For 14 point defects in crystals that contain oxygen I computed the gap between filled and empty levels and defect formation energy with PBEsol in SIESTA 5.4.2, and the results are collected in the table below.

```
crystal,crystal structure,defect,gap between filled and empty levels (eV),defect formation energy (eV)
SiGeSn2O8,Cmm2,"Si-on-Ge antisite, cell of 48 atoms",1.23,-3.081
CuAg7O4,R-3m,"Ag interstitial, cell of 25 atoms",0.00,0.737
ZnCdO2,R3m,"Zn interstitial, cell of 29 atoms",0.00,1.018
Ba2H3NO6,P-62m,"O vacancy (3-fold site), cell of 23 atoms",2.56,1.424
La2Ti2SiO9,C2/m,"Si-on-Ti antisite (site 1 of 2), cell of 28 atoms",2.88,1.434
ZrTiO4,I4_1/a,"H interstitial, cell of 25 atoms",0.00,1.519
NbO2,I4_1/a,"O vacancy (site 2 of 2), cell of 23 atoms",0.00,2.050
SnSiO4,Cmmm,"O vacancy (next to 1 Si and 2 Sn), +1.5% biaxial strain in the (001) plane, cell of 23 atoms",2.10,3.252
SiO2,P4_12_12,"O vacancy, cell of 23 atoms",5.90,5.046
AlGaIn2O6,Cm,"O vacancy (site 3 of 6), cell of 29 atoms",1.54,5.247
Ta3NbO10,Amm2,"O vacancy (site 5 of 6), cell of 27 atoms",0.64,6.160
NaAs3H2O9,P-1,"As vacancy (site 1 of 3), cell of 29 atoms",1.27,6.906
Mg3Zn2O5,R-3m,"O vacancy (next to 6 Mg), cell of 39 atoms",0.30,6.913
NaLiNb2O6,R3,"Li-on-Nb antisite (site 1 of 2), cell of 40 atoms",0.00,11.974
```

Sorting by defect formation energy tells little about the gap between filled and empty levels here, as the two do not appear to be related. Splitting the table, the 4 crystals that contain silicon come to a mean gap between filled and empty levels of 3.03 eV, and the others to 0.63 eV. All defects here are neutral, with energies given for atoms exchanged with the pure elements.